In this section we turn to 9 crystals of space group Immm, whose effective hole mass, effective electron mass and transverse speed of sound were calculated with r2SCAN using the unnamed plane-wave code and are set out in the table below. The mean atomic mass in the table is not a result of the calculations but follows directly from the chemical formula.

| crystal | mean atomic mass (u) | hole mass (mₑ) | electron mass (mₑ) | transverse speed of sound (km/s) |
|---|---|---|---|---|
| Y2Se3 | 82.95 | 0.41 | 0.4 | 2.4 |
| Hf2GeSnO8 | 56.36 | 1.69 | 0.4 | 3.7 |
| AlIn2N3 | 49.77 | 0.54 | 0.2 | 4.1 |
| Sc4InN5 | 36.47 | 0.49 | 0.3 | 5.3 |
| Ti2GeSnO8 | 34.59 | 1.63 | 0.7 | 4.6 |
| Li2Ag2SO | 46.28 | 0.87 | 0.4 | 1.4 |
| Sc4GaN5 | 31.96 | 0.43 | 0.3 | 5.5 |
| Sc2AlN3 | 26.49 | 0.42 | 0.3 | 6.2 |
| Mg2SnSe3 | 67.37 | 0.22 | 0.3 | 2.7 |

The highest transverse speed of sound in the table belongs to Sc2AlN3 and the lowest to Li2Ag2SO, the two values being 6.2 km/s and 1.4 km/s. The transverse speed of sound and the mean atomic mass tend to run in opposite directions: where the transverse speed of sound is higher, the mean atomic mass is mostly lower. A departure from this tendency is seen for Hf2GeSnO8 and Li2Ag2SO. Of the two, Hf2GeSnO8 has the higher transverse speed of sound, 3.7 km/s compared with 1.4 km/s, whereas its mean atomic mass, 56.36 u, is higher than the 46.28 u of Li2Ag2SO. Averaged over the 3 crystals that contain scandium, the transverse speed of sound comes to 5.7 km/s, compared with 3.1 km/s for the remainder.